Calculated values (r2SCAN, VASP 6.6.1) of the band gap, formation energy and effective electron mass are tabulated for 13 crystals that contain iodine.

```
crystal       structure  band gap (eV)  formation energy (eV/atom)  electron mass (mₑ)
Cu4I3Cl           P-43m          1.356                     -0.3601                0.21
Tl2TeI6           Fm-3m          1.420                     -0.5513                0.27
Bi4Se4IBr3           Pm          1.752                     -0.6528                0.35
CaMgAsI            Pmm2          1.471                     -1.0946                0.24
Cs2AgBiI4Br2     I4/mmm          1.224                     -1.2355                0.24
Rb2LiSbI6         Fm-3m          1.976                     -1.2390                0.37
CsRbSnI5Br         Imm2          0.518                     -1.2532                0.26
CsGeIBr2           Amm2          1.030                     -1.2604                0.14
Rb2AgI3           P-3m1          2.942                     -1.3090                0.34
BaCaPI             Pmm2          0.861                     -1.3704                0.40
BaHI             P4/nmm          3.176                     -1.5255                0.49
CsCaI3             Cmcm          3.967                     -1.9942                0.66
Sr2IBrCl2         P-6m2          3.495                     -2.3529                0.47
```

The effective electron mass of CsCaI3, 0.66 mₑ, is the largest effective electron mass in the table. At the other end stands CsGeIBr2 with 0.14 mₑ. The effective electron mass and the band gap tend to increase together. Against the tendency, the band gap of BaCaPI is smaller than that of CaMgAsI (0.861 eV against 1.471 eV), although BaCaPI has the larger effective electron mass (0.40 mₑ against 0.24 mₑ).